### Formation energy and mean nearest-neighbour distance across crystals of three elements

Each row is one of 10 crystals of three elements, with its calculated formation energy and mean nearest-neighbour distance. The method was SevenNet-0, and the program was SevenNet 0.13.0.

```
crystal           formation energy (eV/atom)  mean nearest-neighbour distance (Å)
Zr6ZnCo (Pm-3)                         -0.02                                 2.76
TiNiCu2 (F-43m)                        -0.21                                 2.54
Al2SbAs (R3m)                          -0.32                                 2.52
Al2SbP (F-43m)                         -0.34                                 2.46
YInN2 (I4/mmm)                         -0.76                                 2.37
Y4P3F3 (P2/m)                          -2.38                                 2.35
Na3InF6 (Fm-3m)                        -2.56                                 2.29
Na3ScF6 (Fm-3m)                        -3.15                                 2.23
HfSiO4 (P-42_1m)                       -2.97                                 1.84
TaBO4 (I4_1/amd)                       -2.71                                 1.58
```

The largest mean nearest-neighbour distance belongs to Zr6ZnCo (2.76 Å), and the smallest mean nearest-neighbour distance to TaBO4 (1.58 Å). Formation energy and mean nearest-neighbour distance go together, as a rule. A higher formation energy mostly comes with a larger mean nearest-neighbour distance. One exception is TaBO4. Its formation energy is higher than that of Na3ScF6, -2.71 eV/atom against -3.15 eV/atom. Yet its mean nearest-neighbour distance is smaller, 1.58 Å against 2.23 Å.